For 12 crystals of space group Cmmm, the mean nearest-neighbour distance, formation energy and density were calculated with r2SCAN in VASP 6.6.1. The results are given in the following table. The mean atomic mass is not a calculated result. It follows directly from the chemical formula.

| crystal | mean nearest-neighbour distance (Å) | formation energy (eV/atom) | mean atomic mass (u) | density (g/cm³) |
|---|---|---|---|---|
| Ca3ZnO4 | 2.3133 | -2.76 | 31.20 | 4.043 |
| TiAl6Mo | 2.6789 | -0.41 | 38.21 | 4.197 |
| ZnGeO2 | 1.9608 | -1.03 | 42.50 | 4.713 |
| Co3NiSi8 | 2.2943 | -0.43 | 38.35 | 5.070 |
| WMoS2O2 | 2.1404 | -1.16 | 62.65 | 7.232 |
| TiNb7N8 | 2.1644 | -1.27 | 50.64 | 7.939 |
| NbOsO4 | 2.0093 | -1.89 | 57.86 | 8.446 |
| TaW3Si8 | 2.6149 | -0.32 | 79.76 | 9.681 |
| In3Au2Pd | 2.7577 | -0.27 | 140.80 | 10.739 |
| WSiGe | 2.6233 | -0.06 | 94.85 | 11.057 |
| ScNiPt4 | 2.5881 | -0.57 | 147.33 | 14.902 |
| NbW5 | 2.7397 | -0.03 | 168.68 | 17.250 |

The formation energy ranges from -2.76 eV/atom for Ca3ZnO4 to -0.03 eV/atom for NbW5. The data indicate that mean nearest-neighbour distance and formation energy tend to increase together. A larger mean nearest-neighbour distance is mostly accompanied by a higher formation energy. This does not hold for Ca3ZnO4 and ZnGeO2. The mean nearest-neighbour distance is 2.3133 Å for Ca3ZnO4 and 1.9608 Å for ZnGeO2, whereas the formation energy is -2.76 eV/atom for Ca3ZnO4 and -1.03 eV/atom for ZnGeO2, so that the formation energy of Ca3ZnO4 is lower.